**Table of distance to the site's neighbours and change in volume per atom for bismuth-doped crystals that contain selenium**

All values in the table were calculated with PBE+D3(BJ) using GPAW 26.7.0. They cover the distance to the site's neighbours and change in volume per atom of 20 bismuth-doped crystals that contain selenium.

```
crystal      crystal structure                                                              defect  mean distance to neighbours (Å)  change in volume (%)
ZrHfSe3S                  P3m1                                          Bi-doped, cell of 24 atoms                             3.03                 0.672
Ga4TeSe2S                 P3m1                                          Bi-doped, cell of 32 atoms                             2.73                -0.206
ZrHf3Se8                  P2/m                                          Bi-doped, cell of 24 atoms                             2.88                 1.820
NbWSe2S2                 P-6m2                                          Bi-doped, cell of 24 atoms                             2.67                 5.612
ZrHf3Se5S3                P3m1                                          Bi-doped, cell of 36 atoms                             2.81                 1.751
Mo2TeSe2S                 P3m1                                          Bi-doped, cell of 24 atoms                             2.88                 0.251
MoSe2                 P6_3/mmc  Bi-doped, −3% biaxial strain in the (0001) plane, cell of 24 atoms                             2.77                 2.368
WTeSe                    P-6m2                                          Bi-doped, cell of 24 atoms                             2.84                 1.365
In2SeS                   P-6m2                                          Bi-doped, cell of 32 atoms                             2.92                 1.519
HfSnSe2S2                 P3m1                                          Bi-doped, cell of 24 atoms                             2.76                 1.659
WMo3Se2S6                 P3m1                                          Bi-doped, cell of 36 atoms                             2.90                 2.091
SnSe2                   P6_3mc  Bi-doped, −3% biaxial strain in the (0001) plane, cell of 24 atoms                             2.81                 0.040
GaSe                       R3m                                          Bi-doped, cell of 28 atoms                             2.68                 1.329
GaInTeSe                 P-6m2                                          Bi-doped, cell of 32 atoms                             2.93                -0.121
Mo2TeSe3                  P3m1                                          Bi-doped, cell of 24 atoms                             2.84                 1.468
Hf3Se2S4                    Cm                                          Bi-doped, cell of 27 atoms                             3.03                 1.452
MoTeSe                   P-6m2                                          Bi-doped, cell of 24 atoms                             3.06                 4.999
Mo4Se3S5                  P3m1                                          Bi-doped, cell of 36 atoms                             2.88                 1.202
Hf4Te3Se3S2               P3m1                                          Bi-doped, cell of 36 atoms                             2.93                 0.200
Ga2TeSe                   P3m1                                          Bi-doped, cell of 32 atoms                             2.75                -0.362
```

In the table, Bi-doped Ga2TeSe has the smallest change in volume per atom, -0.362 %, and Bi-doped NbWSe2S2 the largest, 5.612 %. In this set, knowing the change in volume per atom gives no useful indication of the distance to the site's neighbours.